## Reflectance at 589 nm and energy of the first bright exciton of crystals that contain oxygen

To get a feel for how such data can be read, we start from a table of 7 crystals that contain oxygen. Their reflectance at 589 nm and energy of the first bright exciton were calculated with G0W0+BSE in VASP 6.6.1. The structures used here were not relaxed with the same method but had been relaxed beforehand with HSE06. The values of mean atomic mass are not outcomes of the calculations but follow from the formula of each crystal.

```
crystal           reflectance at 589 nm (%)  mean atomic mass (u)  first bright exciton (eV)
PbTiO3 (P4mm)                          16.5                 60.61                       4.67
Ti2SnPbO6 (I4mm)                       17.2                 51.76                       3.57
GeSnO4 (I-4)                            6.3                 42.56                       5.22
TiGeO4 (I-4)                            6.0                 30.75                       5.87
SiGeO4 (I-4)                            4.6                 27.45                       6.33
GeCO4 (I-4)                             6.9                 24.77                       7.54
Li3NbO4 (I-43m)                        10.6                 22.22                       5.33
```

- In most cases, the crystal with the higher reflectance at 589 nm of a pair is also the one whose energy of the first bright exciton is lower, so one property tends to fall as the other rises.
- An exception can be found in GeCO4 and TiGeO4. With 6.9 %, GeCO4 has a higher reflectance at 589 nm than TiGeO4 with 6.0 %, yet its energy of the first bright exciton (7.54 eV) is higher than the energy of the first bright exciton of TiGeO4 (5.87 eV).
- Among the crystals listed, 4 contain germanium. Their reflectance at 589 nm averages 6.0 %, compared with 14.8 % for the others.
- If we sort the table by reflectance at 589 nm, Ti2SnPbO6 comes out on top with 17.2 %, and SiGeO4 sits at the bottom with 4.6 %.